For 6 crystals with the fluorite structure, I calculated the lattice parameter a and Fermi velocity with rSCAN, using VASP. The values are collected below.

```
crystal  a (Å)  mean Fermi velocity (×10⁵ m/s)
CoSi2     5.31                           7.970
NiSi2     5.38                           6.787
RuSi2     5.64                           6.088
LaH2      5.66                           5.338
LaN2      5.82                           3.113
LaI2      7.84                           1.318
```

Of the crystals listed, CoSi2 has the highest Fermi velocity, at 7.970 ×10⁵ m/s, while LaI2 has the lowest, at 1.318 ×10⁵ m/s. The ranking by lattice parameter a is the ranking by Fermi velocity turned around, for every crystal listed. For the 3 crystals that contain lanthanum, the Fermi velocity averages 3.256 ×10⁵ m/s. The remaining crystals average 6.948 ×10⁵ m/s.